## Density of states near the Fermi level, density and volume per atom across crystals that contain tellurium

For 13 crystals that contain tellurium we have calculated the density of states near the Fermi level, density and volume per atom with PBEsol, and the runs were done in VASP. The results are tabulated below.

```
crystal              DOS within 0.2 eV of the Fermi level (states/eV per atom)  density (g/cm³)  volume per atom (Å³)
TlCuTe2 (I-42d)                                                          0.122              7.1                30.634
Sr2Zr2Te3Se3 (Amm2)                                                      0.194              5.4                29.850
AlAgTeS (R3m)                                                            0.224              6.0                20.233
CrTlTe2 (P4/mmm)                                                         0.467              8.3                25.610
Ag4TeSe5 (I4/m)                                                          0.474              7.6                20.903
SbTe3H (R-3)                                                             0.482              6.7                25.029
PtGeTeS (R3m)                                                            0.504              9.1                19.594
GaCuTe2 (I4_1/amd)                                                       0.520              7.4                21.905
Ag4Te3 (R-3m)                                                            0.544              8.2                23.443
AuBiTe2 (R3m)                                                            0.573              9.8                28.043
TaPt2Te2Se4 (C2/m)                                                       0.691              9.0                23.521
MnCoTeSe (P3m1)                                                          0.830              7.9                16.910
MnCoTe2 (Pmma)                                                           0.863              8.6                17.769
```

Where the density of states near the Fermi level is higher, the density is mostly higher as well, though not in every case. Compare MnCoTeSe and PtGeTeS. Although MnCoTeSe has the higher density of states near the Fermi level (0.830 states/eV per atom, with 0.504 states/eV per atom for PtGeTeS), its density is lower, at 7.9 g/cm³ against 9.1 g/cm³. Another pair that goes against the trend is GaCuTe2 and CrTlTe2. The density of states near the Fermi level of GaCuTe2 is higher (0.520 states/eV per atom vs 0.467 states/eV per atom), but its density of 7.4 g/cm³ is lower than the 8.3 g/cm³ of CrTlTe2. Of the crystals listed, AuBiTe2 has the highest density, at 9.8 g/cm³, whilst Sr2Zr2Te3Se3 has the lowest, at 5.4 g/cm³.